Crystals that contain hafnium compared by mean nearest-neighbour distance and formation energy

For 20 crystals that contain hafnium, the following table gives the mean nearest-neighbour distance and formation energy. All values were calculated with PBE, using GPAW.

\begin{tabular}{lrr}
\hline
crystal & mean nearest-neighbour distance (Å) & formation energy (eV/atom) \\
\hline
Hf3SnO8 (P-4m2) & 2.0659 & -2.928 \\
HfTiSi2 (P2\_1/m) & 2.5411 & -0.771 \\
HfGeO4 (P2\_1/m) & 1.8838 & -2.427 \\
HfTiNb2Ge8 (C222) & 2.6633 & -0.388 \\
Hf4AlGa (P4/mcc) & 2.8021 & -0.329 \\
Hf6TaC7 (C2/m) & 2.2957 & -0.960 \\
HfHClO (Pmm2) & 1.7238 & -1.103 \\
HfTiC2 (R3m) & 2.0779 & -0.242 \\
HfS (wurtzite) & 2.4815 & -1.010 \\
HfTa6NbSi8 (Amm2) & 2.6720 & -0.296 \\
ZrHfO4 (R-3m) & 2.2057 & -3.386 \\
Mg2HfGeO6 (R3) & 1.9810 & -2.581 \\
HfPtGe2 (Pmn2\_1) & 2.6466 & -0.489 \\
HfTaSi2 (Pmmm) & 2.6617 & -0.326 \\
Sr2HfSnO6 (P4/mmm) & 2.2244 & -2.738 \\
HfNiRuSi2 (I-4m2) & 2.4469 & -0.709 \\
ZrHfO4 (I-4m2) & 2.0782 & -3.459 \\
HfVSi4 (Amm2) & 2.5254 & -0.389 \\
Hf4Co7Ge6 (Im-3m) & 2.5149 & -0.581 \\
ZrHf2TiCu4Si8 (I4mm) & 2.5337 & -0.466 \\
\hline
\end{tabular}

Crystals with a larger mean nearest-neighbour distance mostly have a higher formation energy as well. An exception is HfTiSi2: its mean nearest-neighbour distance is larger than that of HfTiC2 (2.5411 Å against 2.0779 Å), yet its formation energy is lower (−0.771 eV/atom against −0.242 eV/atom). The highest formation energy in the table belongs to HfTiC2, at −0.242 eV/atom, and the lowest to ZrHfO4 (I-4m2), at −3.459 eV/atom. Although Hf3SnO8 and HfTiC2 are almost alike in mean nearest-neighbour distance (2.0659 Å against 2.0779 Å), they are clearly apart in formation energy, with −2.928 eV/atom and −0.242 eV/atom.